Distance to the site's neighbours and substitution energy across gold-doped crystals

We now look at 12 gold-doped crystals. Their distance to the site's neighbours and substitution energy, as given below, come from PBEsol calculations carried out in VASP.

```
crystal,crystal structure,defect,mean distance to neighbours (Å),substitution energy (eV)
Pd6Si2Ge,P-62m,"Au-doped, cell of 27 atoms",2.782,0.8
PdTe,NiAs type,"Au-doped, cell of 32 atoms",2.847,0.9
NiCuSi,half-Heusler,"Au-doped, cell of 24 atoms",2.423,0.3
Ba2ZnSb2,Ibam,"Au-doped, cell of 30 atoms",2.824,0.2
ZnCd3Te4,P-43m,"Au-doped, cell of 32 atoms",2.702,1.3
Ca2Mg3In,R-3m,"Au-doped, cell of 24 atoms",2.909,-1.1
ZrTi2PtSi4,Pm,"Au-doped, cell of 32 atoms",2.689,1.3
Ba6Ni5O15,R32,"Au-doped, cell of 26 atoms",2.007,3.0
Mg2Cd3Ag3,P-6m2,"Au-doped, cell of 24 atoms",2.924,-0.7
Cu2HgSnS4,I-42m,"Au-doped, cell of 32 atoms",2.455,0.6
MgScGaO4,R3m,"Au-doped, cell of 28 atoms",2.209,7.4
AgCl,rock salt,"Au-doped, cell of 32 atoms",2.775,1.1
```

Crystals with a larger distance to the site's neighbours mostly have a lower substitution energy, although this is a tendency rather than a strict rule. Not every pair follows this. Although Au-doped AgCl has a larger distance to the site's neighbours than Au-doped NiCuSi (2.775 Å against 2.423 Å), its substitution energy is higher (1.1 eV against 0.3 eV). Au-doped Mg2Cd3Ag3 has the largest distance to the site's neighbours of the table, 2.924 Å. At the other end is Au-doped Ba6Ni5O15, with 2.007 Å.

The defect energies are for neutral defects, with atoms exchanged with the pure elements.